Crystals that contain tin: volume per atom and density

Values of volume per atom and density for 7 crystals that contain tin are given below. They were calculated with ABINIT 10.8.3 at the WC level. Mean atomic masses are given from the formula and are not calculation results.

| crystal | structure | volume per atom (Å³) | mean atomic mass (u) | density (g/cm³) |
|---|---|---|---|---|
| TiSnO3 | P4mm | 12.91 | 42.91 | 5.518 |
| Si5Sn | P3m1 | 22.16 | 43.19 | 3.236 |
| SnO2 | P3_121 | 16.79 | 50.24 | 4.969 |
| SnS | rock salt | 23.76 | 75.38 | 5.269 |
| SnSe | rock salt | 26.38 | 98.84 | 6.222 |
| SnTe | R3m | 31.23 | 123.16 | 6.548 |
| SnTe | rock salt | 31.12 | 123.16 | 6.571 |

SnTe (R3m) and TiSnO3 mark the two ends of the volume per atom range. The value is 31.23 Å³ for SnTe (R3m) and 12.91 Å³ for TiSnO3. Crystals with a larger volume per atom mostly have a higher mean atomic mass as well. The tendency does not hold for Si5Sn and SnO2. Here Si5Sn has the larger volume per atom, 22.16 Å³ against 16.79 Å³, but a lower mean atomic mass, 43.19 u against 50.24 u. The volume per atom grows at each step down the group in the series SnS 23.76 Å³, SnSe 26.38 Å³, SnTe (rock salt) 31.12 Å³.